## Computed elastic constant C33, elastic constant C13 and volume per atom for crystals of space group R3m

Below are the elastic constant C33, elastic constant C13 and volume per atom of 8 crystals of space group R3m, obtained from MACE-MPA-0+D3(BJ) calculations in MACE 0.3.16.

\begin{tabular}{lrrr}
\hline
crystal & C33 (GPa) & C13 (GPa) & volume per atom (Å³) \\
\hline
SeCO & 22 & 5 & 25.35 \\
InSbTe2Se & 30 & 21 & 29.03 \\
AlSe & 51 & 17 & 24.53 \\
Sc2TeSe2 & 53 & 5 & 24.32 \\
WSe2 & 83 & 20 & 20.38 \\
Mg2Pb3SeS4 & 101 & 48 & 22.91 \\
Zn3Cd2Se2S3 & 116 & 41 & 22.97 \\
Al2SbP & 138 & 50 & 23.95 \\
\hline
\end{tabular}

Crystals with a higher elastic constant C33 tend to have a higher elastic constant C13 as well. One departure from this trend concerns Sc2TeSe2 and InSbTe2Se. Although the elastic constant C33 of Sc2TeSe2 is higher (53 GPa versus 30 GPa), its elastic constant C13 is lower (5 GPa versus 21 GPa). Among these crystals, the elastic constant C33 is highest for Al2SbP (138 GPa) and lowest for SeCO (22 GPa).